Calculations with PBEsol, carried out in SIESTA, provide the mean nearest-neighbour distance and density of the 6 crystals of space group I4_1/amd listed below. It should be kept in mind that the mean atomic mass follows from the composition and was not calculated.

<table>
<tr><th>crystal</th><th>mean nearest-neighbour distance (Å)</th><th>mean atomic mass (u)</th><th>density (g/cm³)</th></tr>
<tr><td>CaLi2</td><td>3.223</td><td>18.0</td><td>1.11</td></tr>
<tr><td>SrLi4N2</td><td>2.078</td><td>20.5</td><td>2.43</td></tr>
<tr><td>Sc2N</td><td>2.208</td><td>34.6</td><td>3.70</td></tr>
<tr><td>ZrS2</td><td>2.526</td><td>51.8</td><td>3.80</td></tr>
<tr><td>ZrO2</td><td>2.070</td><td>41.1</td><td>4.78</td></tr>
<tr><td>Pb</td><td>3.210</td><td>207.2</td><td>10.85</td></tr>
</table>

The density and the mean nearest-neighbour distance of these crystals do not appear to be related in any clear way.